Below are the density of states near the Fermi level, change in volume per atom and substitution energy of 8 point defects in crystals that contain aluminium. All values come from PBEsol calculations run in the unnamed plane-wave code.

```
crystal,crystal structure,defect,DOS within 0.4 eV of the Fermi level (states/eV per atom),change in volume (%),substitution energy (eV)
Ti3AlC,Pm-3m,"P-doped, cell of 35 atoms",0.72,3.45,1.52
AlRu,CsCl type,"Sb-doped, cell of 32 atoms",0.61,2.11,1.46
Al5Ni3,C2/m,"Cd-doped, cell of 32 atoms",0.41,1.34,1.08
VAlFe2,Heusler,"Zn-doped, cell of 32 atoms",0.38,1.20,1.40
Al12CuRu,Amm2,"Cd-doped, cell of 56 atoms",0.40,0.79,0.45
TaNbAl6,Cmmm,"Zr-doped, −0.75% biaxial strain in the (010) plane, cell of 32 atoms",0.19,0.69,-0.09
Al5FeCu4,P4/mmm,"Ni-doped, cell of 40 atoms",0.31,0.19,-0.31
MnAl12,Im-3,"Ga-doped, cell of 26 atoms",0.31,-0.09,0.01
```

The change in volume per atom is largest for P-doped Ti3AlC (3.45 %) and smallest for Ga-doped MnAl12 (-0.09 %). There is a tendency for a larger change in volume per atom to come with a higher substitution energy, with some exceptions. The trend does not hold for Cd-doped Al5Ni3 and Zn-doped VAlFe2. The change in volume per atom is 1.34 % for Cd-doped Al5Ni3 and 1.20 % for Zn-doped VAlFe2, while the substitution energy is 1.08 eV for Cd-doped Al5Ni3, which is lower than the 1.40 eV of Zn-doped VAlFe2.

Defect energies are given for neutral defects, with atoms exchanged with the pure elements.